### Reading a table of crystals of space group Cm that contain phosphorus: band gaps

Consider the following 10 crystals of space group Cm that contain phosphorus. Their band gaps were calculated using CP2K 2026.2 at the PBEsol level, and the results are given in the table. All geometries were taken from earlier relaxations with PBE. The mean atomic mass is simply worked out from the formula, and so stands apart from the calculated values.

| crystal | band gap (eV) | mean atomic mass (u) |
|---|---|---|
| Al2SbP | 0.7 | 51.67 |
| Ga3SbAsP | 0.0 | 72.80 |
| K4Na2Al2AsP3 | 1.3 | 35.35 |
| AlGa2InP4 | 1.3 | 50.64 |
| In3B3As2P4 | 0.0 | 54.22 |
| In2SbP | 0.0 | 95.59 |
| In3Sb3As2P4 | 0.0 | 81.96 |
| Ga3In3As2P4 | 0.2 | 68.95 |
| AlInSbP | 0.4 | 73.63 |
| AlGa4P5 | 1.6 | 46.07 |

Splitting the table, the mean band gap is 1.1 eV for the 5 crystals that contain aluminium and 0.0 eV for the remaining ones. As a general tendency, where the mean atomic mass is higher, the band gap is smaller. Compare AlInSbP with In3B3As2P4: AlInSbP has the higher mean atomic mass, 73.63 u as against 54.22 u, and yet its band gap (0.4 eV) is larger than that of In3B3As2P4 (0.0 eV).

These calculations say nothing about whether each crystal can be made, and a number of them exist only on paper.